# Table of ionisation energy, minimum direct gap and electron affinity for films with (010) faces

Calculated ionisation energy, minimum direct gap and electron affinity of 11 films with (010) faces (r2SCAN+D4, VASP). Structures were relaxed beforehand with r2SCAN.

```
crystal         crystal structure    film  ionisation energy (eV)  minimum direct gap (eV)  electron affinity (eV)
NaHO(010)                  P2_1/m   8.4 Å                     4.4                    3.282                   1.180
SrSO3(010)                 P2_1/m  10.5 Å                     6.0                    4.536                   1.486
LaCO(010)                    C2/m   7.9 Å                     4.7                    3.373                   1.507
NaHS(010)                  P2_1/m   9.0 Å                     5.7                    3.885                   1.817
Si2N2O(010)                Cmc2_1  11.1 Å                     6.8                    3.824                   3.100
CdP2(010)                  Pna2_1  11.0 Å                     4.9                    1.092                   3.843
Al2GaBi3(010)                Imm2  20.2 Å                     4.3                    0.229                   4.119
AlGa2As3(010)                Imm2  12.1 Å                     5.4                    1.751                   4.125
AlIn2SbP2(010)               Imm2  10.7 Å                     4.8                    0.935                   4.137
Ga3Sb2As(010)                Imm2  19.0 Å                     4.7                    0.583                   4.176
Au2O3(010)                   Fdd2  12.8 Å                     6.7                    0.494                   6.281
```

On the whole, the electron affinity is smaller where the minimum direct gap is larger. Compared with NaHO(010), NaHS(010) has the larger minimum direct gap (3.885 eV against 3.282 eV), yet its electron affinity of 1.817 eV is larger than the 1.180 eV of NaHO(010). At 6.281 eV, the electron affinity of Au2O3(010) is the largest electron affinity in the table. At 1.180 eV, that of NaHO(010) is the smallest electron affinity.